Table of minimum direct gaps for crystals that contain rubidium

Listed here are 12 crystals that contain rubidium together with their minimum direct gaps, as calculated in GPAW at the HSE06@PBE level. These calculations start from structures that had already been relaxed with PBEsol. No calculation is needed for the mean atomic mass, which is determined by the formula.

```
crystal     structure  mean atomic mass (u)  minimum direct gap (eV)
RbLiTa2O6       Fm-3m                    55                    3.991
CsRbGe2Cl6     P4/mmm                    58                    1.198
RbHS           P2_1/m                    40                    4.254
Rb4HCl3        P4/mmm                    56                    4.562
Rb2PtH6         Fm-3m                    41                    5.014
RbLiTa2O6         R3m                    55                    4.381
Rb2PtI6         Fm-3m                   125                    1.000
CsRbSe         P4/nmm                    99                    2.729
Rb2AgSbO4      P2_1/m                    58                    2.630
RbK5Cl6          C2/m                    41                    6.540
Rb2Hf2O5       P4/mmm                    68                    3.546
Rb2PtCl4       P4/mmm                    73                    3.519
```

The largest minimum direct gap here belongs to RbK5Cl6 (6.540 eV), and the smallest to Rb2PtI6 (1.000 eV). On the whole, the mean atomic mass tends to be lower where the minimum direct gap is larger. Compare Rb2PtCl4 and CsRbGe2Cl6: the minimum direct gap is larger for Rb2PtCl4 (3.519 eV as opposed to 1.198 eV), yet the mean atomic mass of Rb2PtCl4 is higher, at 73 u against 58 u.